Calculated values of maximum atomic spin moments across crystals that contain iron

Using PBEsol as implemented in GPAW 26.7.0, we computed the maximum atomic spin moments of 8 crystals that contain iron. The table below summarizes these values. The column for mean atomic mass is derived from each formula and does not depend on the calculations.

| crystal | max. spin moment of an atom (μB) | mean atomic mass (u) |
|---|---|---|
| Mn6Fe3Si2Ge (P-3m1) | 2.036 | 52 |
| AlFe2Bi3O9 (Cmmm) | 2.613 | 61 |
| FeNi (CsCl type) | 2.692 | 57 |
| In8CdFe (C222) | 1.706 | 109 |
| FeNi (Pmma) | 2.520 | 57 |
| Fe3NiN (Pm-3m) | 2.269 | 48 |
| LaFeGe (P-62m) | 2.442 | 89 |
| YFeNi3Cu (P-6m2) | 2.364 | 64 |

The maximum atomic spin moment does not follow the mean atomic mass in any evident way across this set. The values of the maximum atomic spin moment span from 1.706 μB, found for In8CdFe, to 2.692 μB, found for FeNi (CsCl type).